Collected below are the density, mean nearest-neighbour distance and formation energy of 13 crystals that contain carbon, obtained from PBEsol calculations carried out with Quantum ESPRESSO.

| crystal | structure | density (g/cm³) | mean nearest-neighbour distance (Å) | formation energy (eV/atom) |
|---|---|---|---|---|
| Si4GeSnC2 | P3m1 | 4.11 | 2.06 | 0.38 |
| HfTi3Al2C2 | P3m1 | 5.80 | 2.31 | −0.74 |
| Si7C | R3m | 2.47 | 2.18 | 0.22 |
| Zr2CN | Imma | 7.06 | 2.30 | −1.50 |
| Ti2Si3C5 | P3m1 | 3.53 | 1.92 | −0.16 |
| Na2AlBC2 | P-6m2 | 2.39 | 2.13 | 0.41 |
| Ti6AlInC2 | Fm-3m | 5.19 | 2.26 | −0.64 |
| HfNb2C3 | Immm | 9.75 | 2.24 | −0.78 |
| Mg2Sc2GaInC4 | I-42m | 4.09 | 2.22 | 0.51 |
| Mn3In2Ru3C2 | P-4m2 | 9.53 | 2.13 | 0.00 |
| Hf3NbC4 | Pm-3m | 11.81 | 2.28 | −0.94 |
| Hf5C2N3 | R-3m | 13.56 | 2.26 | −1.63 |
| Hf3TaC4 | P-43m | 10.52 | 2.10 | −0.26 |

The highest formation energy in the table, 0.51 eV/atom, belongs to Mg2Sc2GaInC4, whereas Hf5C2N3 has the lowest, −1.63 eV/atom. A higher formation energy generally goes along with a lower density in this table. Counter to this trend, the formation energy of Mn3In2Ru3C2 (0.00 eV/atom) is higher than that of Ti6AlInC2 (−0.64 eV/atom), and yet the density of Mn3In2Ru3C2 (9.53 g/cm³) is higher than that of Ti6AlInC2 (5.19 g/cm³). The 5 crystals that contain hafnium have a mean formation energy of −0.87 eV/atom, compared with −0.10 eV/atom for the rest.